### Minimum optical phonon frequency, maximum zone-centre phonon frequency without LO shift and formation energy for a set of crystals that contain hafnium

We calculated the minimum optical phonon frequency, maximum zone-centre phonon frequency without LO shift and formation energy of 16 crystals that contain hafnium with MACE-MPA-0, using MACE. The results are given in the table.

```
crystal	min. optical phonon at Γ (cm⁻¹)	max. phonon at Γ, no LO shift (cm⁻¹)	formation energy (eV/atom)
Hf2GeO6 (Immm)	-221.4	640.81	-2.8030
HfTiCrN3 (I4mm)	110.9	523.11	-1.3476
La4Hf3O12 (R-3)	63.9	717.71	-3.6897
HfIr2MoSi2 (Pmn2_1)	75.5	367.35	-0.8369
Zr2Hf3N5 (I4/mmm)	73.8	453.42	-1.7875
HfAl2PbO6 (R32)	-219.8	750.39	-2.6920
ZrHf2NbSe8 (P-4m2)	-34.4	204.17	-0.8585
HfTaNb2N4 (R-3m)	-38.0	503.76	-1.1830
Hf2ZnPt (P4mm)	85.0	152.65	-0.5770
ZrHfTa2Si4 (Pmm2)	-41.0	372.76	-0.3769
HfWMo2N4 (P3m1)	80.2	565.03	-0.5379
Hf2Nb3C2N3 (Imm2)	51.9	566.67	-1.1090
ScHf2Nb (Pmm2)	37.3	169.37	0.0763
Zr2HfSnO8 (Amm2)	-55.7	672.85	-3.0733
HfTaSi2Ge2 (C2)	94.7	307.70	-0.3745
HfTaO4 (I4_1/a)	-77.5	662.19	-3.1385
```

The formation energy is highest for ScHf2Nb and lowest for La4Hf3O12. The formation energy tends to be lower in crystals whose maximum zone-centre phonon frequency without LO shift is higher. Compare HfAl2PbO6 and HfTaO4. The maximum zone-centre phonon frequency without LO shift is 750.39 cm⁻¹ for HfAl2PbO6 and 662.19 cm⁻¹ for HfTaO4. The formation energy of HfAl2PbO6, -2.6920 eV/atom, is nevertheless higher than that of HfTaO4, -3.1385 eV/atom. Crystals that contain oxygen (5 of them) have a mean formation energy of -3.0793 eV/atom, compared with -0.8102 eV/atom for the others.

Negative values in the table denote imaginary phonon frequencies. An imaginary frequency shows that the structure is not stable in this form.